## On the band gaps of crystals that contain iodine

This section turns to 7 crystals that contain iodine, whose band gaps were computed with LDA as implemented in GPAW 26.7.0 and are listed in the table that follows. The calculations start from crystal structures that had already been relaxed with PBEsol. Unlike the other columns, the mean atomic mass is not calculated but simply follows from the formula of each crystal.

| crystal | band gap (eV) | mean atomic mass (u) |
|---|---|---|
| Ti2INF2 (Pmmm) | 0.00 | 45.8 |
| Cu2ICl (P3m1) | 0.19 | 72.4 |
| Mg2AsI (R3m) | 0.49 | 62.6 |
| Cu4I3Cl (Cm) | 0.71 | 83.8 |
| Cs2Pb2I3Br3 (Pmm2) | 1.28 | 130.1 |
| KI (CsCl type) | 3.00 | 83.0 |
| RbI (CsCl type) | 3.10 | 106.2 |

Within this set, RbI has the largest band gap, at 3.10 eV, whereas Ti2INF2 has the smallest band gap, at 0.00 eV. As a rough tendency, rather than a strict rule, the band gap is larger for those crystals whose mean atomic mass is higher. Cu2ICl runs against this tendency: its mean atomic mass of 72.4 u is higher than that of Mg2AsI (62.6 u), yet its band gap, 0.19 eV, is smaller than the 0.49 eV found for Mg2AsI. Cu4I3Cl and KI share almost the same mean atomic mass (83.8 u as against 83.0 u), and yet the band gap of Cu4I3Cl, 0.71 eV, stands clearly apart from the 3.00 eV of KI.